The rows hold 8 crystals of space group F-43m. Their density and volume per atom are calculated values, obtained with PBE in VASP 6.6.1. The mean atomic mass is not a calculated result. It follows from the formula.

| crystal | mean atomic mass (u) | density (g/cm³) | volume per atom (Å³) |
|---|---|---|---|
| CdH6 | 16.9 | 3.57 | 7.9 |
| BaCaBr4 | 82.8 | 4.04 | 34.0 |
| CaZrF4 | 34.5 | 4.59 | 12.5 |
| Ge5F | 63.7 | 5.57 | 19.0 |
| ZnSe5 | 76.7 | 5.84 | 21.8 |
| La4ZnCu | 114.1 | 6.10 | 31.1 |
| In5O | 98.3 | 6.20 | 26.3 |
| BeRh4W | 100.7 | 11.30 | 14.8 |

Where the density is higher, the mean atomic mass is mostly higher too. Ge5F breaks the tendency. With 5.57 g/cm³, its density is higher than the 4.04 g/cm³ of BaCaBr4. Its mean atomic mass of 63.7 u is lower than the 82.8 u of BaCaBr4. Volume per atom decides this case. It is 34.0 Å³ for BaCaBr4 and 19.0 Å³ for Ge5F. Density is mean atomic mass over that volume, so BaCaBr4 is less dense despite its heavier atoms. The density ranges from 3.57 g/cm³ for CdH6 to 11.30 g/cm³ for BeRh4W.